The table collects the calculated minimum direct gap, ionisation energy and electron affinity of 8 films that contain oxygen, obtained with BLYP as implemented in SIESTA. The calculations were carried out on structures that had already been relaxed with r2SCAN.

\begin{tabular}{lrrrrr}
\hline
crystal & crystal structure & film & minimum direct gap (eV) & ionisation energy (eV) & electron affinity (eV) \\
\hline
TiO2(010) & Pbca & 13.8 Å & 2.30 & 7.453 & 5.2 \\
LuVO4(110) & I4\_1/amd & 5.0 Å & 3.06 & 7.229 & 4.2 \\
TaInO4(001) & P2/c & 10.3 Å & 2.68 & 6.404 & 3.7 \\
Au2O3(010) & Fdd2 & 9.6 Å & 0.30 & 6.357 & 6.1 \\
In2O3(010) & Pbcn & 5.5 Å & 0.66 & 5.954 & 5.3 \\
NaNO2(010) & Imm2 & 13.5 Å & 1.99 & 5.895 & 4.0 \\
LaClO(101) & P4/nmm & 14.2 Å & 4.00 & 5.886 & 1.9 \\
Ta2O5(010) & Cmmm & 13.0 Å & 1.97 & 5.127 & 4.2 \\
\hline
\end{tabular}

Across the table, a larger electron affinity mostly coincides with a smaller minimum direct gap. One deviation is seen for TiO2(010) compared with Ta2O5(010): the electron affinity is larger for TiO2(010) (5.2 eV) than for Ta2O5(010) (4.2 eV), whereas the minimum direct gap of TiO2(010) (2.30 eV) is larger than that of Ta2O5(010) (1.97 eV). The largest minimum direct gap in the table is found for LaClO(101) (4.00 eV), and the smallest minimum direct gap for Au2O3(010) (0.30 eV).